The table that follows gathers 15 crystals of space group Pm together with their lattice parameter b, lattice parameter c, mean nearest-neighbour distance and density of states near the Fermi level. The values are not measured but calculated, with LAK as implemented in VASP 6.6.1.

| crystal | b (Å) | c (Å) | mean nearest-neighbour distance (Å) | DOS within 0.2 eV of the Fermi level (states/eV per atom) |
|---|---|---|---|---|
| Zr3TaSi2Ge2 | 3.87 | 6.985 | 2.6378 | 0.407 |
| Zr3NbSi2Ge2 | 3.86 | 7.028 | 2.6424 | 0.409 |
| HfNb3Si3Ge | 3.79 | 6.753 | 2.5485 | 0.516 |
| TiTaSiGe | 3.78 | 6.606 | 2.5478 | 0.500 |
| HfTi2Ni2Si3 | 3.69 | 6.920 | 2.4058 | 0.789 |
| PdPt3Si4 | 3.58 | 6.066 | 2.4327 | 0.238 |
| TiPt3Si4 | 3.57 | 6.267 | 2.4513 | 0.483 |
| CoPt3Si3Ge | 3.56 | 6.030 | 2.3974 | 0.284 |
| Ti2NbNi2Si3 | 3.55 | 7.188 | 2.4108 | 0.783 |
| HfCoPt2Si4 | 3.54 | 6.229 | 2.4223 | 0.287 |
| NiPdPt2Si4 | 3.51 | 6.017 | 2.3910 | 0.269 |
| Ti2TaNi2Si3 | 3.51 | 7.300 | 2.4175 | 0.735 |
| NiPtIr2Si4 | 3.47 | 6.037 | 2.3863 | 0.227 |
| CoPd3Si3Ge | 3.36 | 6.234 | 2.4072 | 0.289 |
| Hf2Ni2Si3Ge | 3.04 | 6.773 | 2.4585 | 0.471 |

The highest density of states near the Fermi level in the table belongs to HfTi2Ni2Si3 and the lowest to NiPtIr2Si4. On the whole, crystals with a higher density of states near the Fermi level also have a larger lattice parameter c, although the rule is not without exceptions. Consider HfNb3Si3Ge and Zr3NbSi2Ge2. The density of states near the Fermi level is 0.516 states/eV per atom for HfNb3Si3Ge and 0.409 states/eV per atom for Zr3NbSi2Ge2, so HfNb3Si3Ge has the higher density of states near the Fermi level. Its lattice parameter c, however, is smaller: 6.753 Å, as against 7.028 Å.